Calculated mean nearest-neighbour distance and density of crystals of space group P-6m2

We ran PET-MAD-S 1.6 calculations in UPET for 12 crystals of space group P-6m2 and report their mean nearest-neighbour distance and density in the following table. Unlike the other columns, the mean atomic mass is simply worked out from the formula.

```
crystal   mean nearest-neighbour distance (Å)  mean atomic mass (u)  density (g/cm³)
W3Mo5N8                                 2.154                 71.46           11.815
AlAg                                    2.795                 67.43            6.716
KIn2TlC2                                2.570                 82.86            6.307
SnPbP2                                  2.723                 96.96            5.859
Ge2Sn                                   2.539                 87.99            5.383
Sc3GaN4                                 2.104                 32.58            4.232
Li2VAgO4                                1.915                 29.59            4.024
BaLiP                                   2.837                 58.41            3.819
V2SiP2S2                                2.335                 36.58            3.697
LiScSe2                                 2.647                 52.46            3.604
Ca2Y2P2C                                2.651                 47.42            3.186
SiC                                     1.761                 20.05            3.082
```

The highest density belongs to W3Mo5N8, at 11.815 g/cm³. The lowest belongs to SiC, at 3.082 g/cm³. As a rule, the mean atomic mass tends to be higher where the density is higher. Against the tendency, the mean atomic mass of W3Mo5N8 is lower than that of SnPbP2 (71.46 u against 96.96 u), even though W3Mo5N8 has the higher density (11.815 g/cm³ against 5.859 g/cm³). Comparing SnPbP2 with W3Mo5N8, the heavier atoms belong to SnPbP2, but so does the larger volume per atom (27.48 Å³ against 10.04 Å³). Density is mean atomic mass over volume per atom, and here the volume wins, so SnPbP2 is the less dense of the two. Keep in mind that a calculation like this cannot tell whether each of these crystals can be made, and some are known only on paper.